Each of the 6 crystals of space group C2/m that contain selenium in the table was calculated with PBE+D4 in CP2K, and the rows give the resulting lattice parameter b, density and mean nearest-neighbour distance.

\begin{tabular}{lrrr}
\hline
crystal & b (Å) & density (g/cm³) & mean nearest-neighbour distance (Å) \\
\hline
As2Se3 & 3.7589 & 5.568 & 2.5504 \\
As2Te2Se & 3.9555 & 6.172 & 2.6336 \\
Sb2Se3 & 3.9965 & 6.023 & 2.6911 \\
Bi4Te2Se3S & 4.2187 & 7.551 & 2.9396 \\
Bi2TeSe2 & 4.2390 & 7.719 & 2.9501 \\
BiSbTe2Se & 4.2596 & 7.102 & 3.0139 \\
\hline
\end{tabular}

Sorted by lattice parameter b, the crystals stand in exactly the same order as when sorted by mean nearest-neighbour distance, with no exception. Averaged over the 3 crystals that contain bismuth, the lattice parameter b is 4.2391 Å, and over the remaining ones it is 3.9036 Å.